**On the maximum atomic spin moment, band gap on the k-point mesh and formation energy of crystals that contain lithium**

Calculations with PBE+U in VASP 6.6.1 yield the maximum atomic spin moment, band gap on the k-point mesh and formation energy of 11 crystals that contain lithium, which the table collects. Zero stands for any gap under 0.1 eV.

\begin{tabular}{lrrrr}
\hline
crystal & structure & max. spin moment of an atom (μB) & gap on the k-point mesh (eV) & formation energy (eV/atom) \\
\hline
LiVPtO4 & Imma & 1.89 & 1.47 & -1.91 \\
LiMnBiO4 & Imma & 3.87 & 0.00 & -1.79 \\
LiCrPt2O4 & P4/nmm & 3.50 & 0.00 & -1.35 \\
Li2Mn2CrO7 & P-1 & 3.16 & 1.41 & -2.08 \\
LiCr2BiO6 & Cmm2 & 2.14 & 0.47 & -1.91 \\
BaLiMnF6 & Cc & 3.82 & 1.84 & -3.38 \\
Li2CrSiO5 & Pmn2\_1 & 2.10 & 1.25 & -2.57 \\
K2LiCr3F12 & R-3m & 2.90 & 3.16 & -3.09 \\
Li5Fe7O12 & C2 & 4.25 & 1.83 & -1.88 \\
Li2MnNiO4 & Imma & 3.11 & 0.67 & -1.93 \\
LiEuGdTe3 & Pnma & 6.89 & 0.82 & -1.62 \\
\hline
\end{tabular}

On the whole, a higher formation energy goes with a smaller band gap on the k-point mesh. Li5Fe7O12 and Li2CrSiO5 go against this tendency: Li5Fe7O12 has the higher formation energy of the two (−1.88 eV/atom against −2.57 eV/atom), yet its band gap on the k-point mesh, 1.83 eV, is larger than that of Li2CrSiO5, 1.25 eV. For LiCr2BiO6 and Li5Fe7O12, the formation energy is almost the same (−1.91 eV/atom and −1.88 eV/atom), while the band gap on the k-point mesh is 0.47 eV for the first and 1.83 eV for the second.